**Table of density, phonon-limited resistivity at 300 K and density of states near the Fermi level for crystals that contain oxygen**

The density, phonon-limited resistivity at 300 K and density of states near the Fermi level shown here were obtained from r2SCAN calculations in the unnamed plane-wave code for 12 crystals that contain oxygen.

| crystal | density (g/cm³) | resistivity from phonons at 300 K (μΩ cm) | DOS within 0.2 eV of the Fermi level (states/eV per atom) |
|---|---|---|---|
| Y3ScO (Pm-3m) | 4.695 | 78.11 | 1.22 |
| La3SnO (Pm-3m) | 7.066 | 42.40 | 0.93 |
| La3ScO (Pm-3m) | 5.887 | 30.28 | 0.91 |
| Sc3AlO (Pm-3m) | 3.536 | 31.66 | 0.65 |
| Ca3MgO (Pm-3m) | 2.186 | 15.82 | 0.52 |
| Sc3ZnO (Pm-3m) | 4.375 | 23.89 | 0.42 |
| OsO2 (rutile) | 11.595 | 19.01 | 0.38 |
| Ti4C3O (Cmmm) | 5.045 | 16.34 | 0.31 |
| PdIrO2 (R-3m) | 10.900 | 22.80 | 0.22 |
| Hf4C3O (Cmmm) | 12.916 | 15.29 | 0.21 |
| Ba2HfTaO6 (Fm-3m) | 8.585 | 16.85 | 0.20 |
| SrAgO2 (P4/mmm) | 6.377 | 14.65 | 0.15 |

The density of states near the Fermi level ranged from 0.15 states/eV per atom for SrAgO2 to 1.22 states/eV per atom for Y3ScO. When the crystals were compared, those with a higher phonon-limited resistivity at 300 K mostly also had a higher density of states near the Fermi level. An exception to this was PdIrO2: its phonon-limited resistivity at 300 K (22.80 μΩ cm) was higher than that of Ca3MgO (15.82 μΩ cm), but its density of states near the Fermi level (0.22 states/eV per atom) was lower than that of Ca3MgO (0.52 states/eV per atom). The mean density of states near the Fermi level was 0.80 states/eV per atom for the 4 crystals that contain scandium and 0.36 states/eV per atom for the remaining ones.